Computed orbital moment of the most magnetic element, maximum atomic spin moment and magnetocrystalline anisotropy energy for a set of crystals that contain iron

This table gathers calculated values of the orbital moment of the most magnetic element, maximum atomic spin moment and magnetocrystalline anisotropy energy for 17 crystals that contain iron. All of them come from PBEsol calculations run in the unnamed code.

| crystal | orbital moment of the most magnetic element (μB) | max. spin moment of an atom (μB) | magnetic anisotropy, positive for an easy axis (meV/atom) |
|---|---|---|---|
| FeCu3S4 (P-43m) | 0.0066 | 2.4 | 0.0000 |
| Al3Fe4Ni (Cmmm) | 0.0246 | 0.5 | −0.0041 |
| Al3Fe5 (Cmmm) | 0.0254 | 2.0 | −0.0115 |
| FeCu3Se2S2 (P-42m) | 0.0392 | 2.7 | −0.0133 |
| Al3Fe2Ni3 (Amm2) | 0.0432 | 2.5 | 0.0409 |
| Fe6Si2B (P-62m) | 0.0451 | 2.2 | 0.0228 |
| Fe6SiGeB (P-6) | 0.0473 | 2.2 | 0.0120 |
| ZnFe2Co4Si (P4/mmm) | 0.0481 | 2.8 | −0.0022 |
| AlFe7 (I4/mmm) | 0.0482 | 2.3 | −0.0188 |
| ZnFeCo2 (Heusler) | 0.0489 | 2.6 | 0.0000 |
| Fe6Ge2B (P-62m) | 0.0496 | 2.3 | 0.0112 |
| ZnFe2Co4Si (P4/nmm) | 0.0509 | 2.7 | 0.0161 |
| AlFe3 (Fm-3m) | 0.0536 | 2.4 | 0.0000 |
| Al3FeNi4 (Cmmm) | 0.0556 | 2.6 | −0.0399 |
| FeCu3Se2S2 (Cmm2) | 0.0604 | 2.5 | 0.0980 |
| FeCo2Si (Heusler) | 0.0649 | 2.7 | 0.0000 |
| FeCu3Se4 (P-43m) | 0.0705 | 2.6 | 0.0000 |

Looking at the magnetocrystalline anisotropy energy column, FeCu3Se2S2 (Cmm2) stands at the top with 0.0980 meV/atom, whereas Al3FeNi4, at −0.0399 meV/atom, has the lowest magnetocrystalline anisotropy energy of the table. The magnetocrystalline anisotropy energy gives little indication of the orbital moment of the most magnetic element here, since the two do not follow each other in any clear way. If the crystals that contain sulfur are taken separately, their 3 values of magnetocrystalline anisotropy energy average 0.0282 meV/atom, whereas the others average 0.0019 meV/atom.